Computed band gaps across crystals of 5 elements

For 10 crystals of 5 elements, we calculated the band gaps using PBE as implemented in SIESTA, and the results are collected here. The crystal structures were relaxed beforehand with r2SCAN. Unlike the other columns, the mean atomic mass follows from the composition.

| crystal | mean atomic mass (u) | band gap (eV) |
|---|---|---|
| Ti2TaPd3SiGe2 (Pm) | 85.48 | 0.00 |
| SrCaZrHfO6 (F-43m) | 49.34 | 3.44 |
| GeSnSb2Te4Se (Cm) | 113.80 | 0.00 |
| Ba2LaNbCu2O8 (P4/mmm) | 54.40 | 0.00 |
| Si4GeSn2PbO16 (Cm) | 36.90 | 1.43 |
| TaAlSiGeO8 (I-4m2) | 36.39 | 3.63 |
| Ta6NbSbN8O8 (P1) | 64.18 | 2.08 |
| YScAlInN4 (Cm) | 41.46 | 1.40 |
| Al2In2SbAs2P (Cmmm) | 73.27 | 0.00 |
| Ti2TaPd3Si2Ge (Pm) | 80.53 | 0.00 |

Crystals with a higher mean atomic mass tend to have a smaller band gap. For SrCaZrHfO6 and Si4GeSn2PbO16 the pattern is reversed: SrCaZrHfO6 leads in mean atomic mass (49.34 u against 36.90 u), yet its band gap is larger (3.44 eV against 1.43 eV). Ta6NbSbN8O8 and YScAlInN4 do not follow the tendency either, since Ta6NbSbN8O8 has the higher mean atomic mass (64.18 u vs. 41.46 u) while its band gap is larger than that of YScAlInN4 (2.08 eV vs. 1.40 eV). The 5 crystals that contain oxygen have a mean band gap of 2.12 eV, compared with 0.28 eV for the rest. For Si4GeSn2PbO16 and TaAlSiGeO8, the mean atomic mass is almost the same (36.90 u and 36.39 u), while the band gap differs markedly (1.43 eV and 3.63 eV). With PBE, calculated band gaps tend to come out smaller than measured values. Calculations of this kind do not show whether all of these crystals can be made, and some of them exist only on paper.